For 11 crystals that contain cadmium, the volume per atom and density given below were calculated with PBE+D3(BJ), using VASP 6.6.1.

```
crystal      structure  volume per atom (Å³)  density (g/cm³)
ZnCdH2F2          Cmmm                 11.89             5.07
Mg3CdO4           P4mm                 12.27             4.22
Mg2CdSn3O6        P4mm                 15.67             5.41
CdI2O6      P2_12_12_1                 15.77             5.41
ZnCdSn2O4         I4mm                 17.02             5.85
CdS            WC type                 20.59             5.83
ZnBe2CdTe4          Cm                 26.14             5.61
HgCdSe2            R3m                 29.10             6.72
Cd2Sb2Te5        P-3m1                 29.58             6.90
CdHgAsCl          P3m1                 30.03             5.85
Cd2AsPTe6           Cm                 30.49             5.97
```

The highest and lowest values of the density are those of Cd2Sb2Te5 (6.90 g/cm³) and Mg3CdO4 (4.22 g/cm³). Where the density is higher, the volume per atom is mostly larger too. ZnCdSn2O4 departs from this tendency: its density is higher than that of ZnBe2CdTe4 (5.85 g/cm³ against 5.61 g/cm³), yet its volume per atom is smaller (17.02 Å³ against 26.14 Å³). HgCdSe2 and CdHgAsCl also run counter to the tendency. Although HgCdSe2 has the higher density, at 6.72 g/cm³ compared with 5.85 g/cm³, its volume per atom of 29.10 Å³ is smaller than the 30.03 Å³ of CdHgAsCl. In terms of atomic quantities, density is the quotient of mean atomic mass and volume per atom. When these are expressed in u and Å³, the result multiplied by 1.6605 is the density in g/cm³. The 4 crystals in the table that contain oxygen differ in mean density from the others: 5.22 g/cm³ compared with 5.99 g/cm³. CdS and CdHgAsCl have nearly the same density (5.83 g/cm³ and 5.85 g/cm³) but clearly different values of volume per atom (20.59 Å³ and 30.03 Å³).